We start with 6 crystals of space group P-6m2 that contain sulfur. Their lattice parameter a and formation energy were calculated with PBE+D3 in CP2K, and the table shows the results.

| crystal | a (Å) | formation energy (eV/atom) |
|---|---|---|
| Ga2SeS | 3.7121 | -0.70 |
| Al2SeS | 3.6603 | -0.85 |
| GaS | 3.6154 | -0.79 |
| In2SeS | 3.9895 | -0.59 |
| GaInS2 | 3.7578 | -0.67 |
| AlGaIn2S6 | 3.9796 | -0.73 |

- As a rule, though not without exceptions, the crystals whose formation energy is higher also have a larger lattice parameter a.
- Not every pair follows this pattern. Compare Ga2SeS and AlGaIn2S6: Ga2SeS has the higher formation energy, -0.70 eV/atom to -0.73 eV/atom, and still its lattice parameter a, 3.7121 Å, is smaller than the 3.9796 Å of AlGaIn2S6.
- The series Al2SeS 3.6603 Å, Ga2SeS 3.7121 Å, In2SeS 3.9895 Å shows a group trend: as the element that changes moves down its group, the lattice parameter a grows step by step.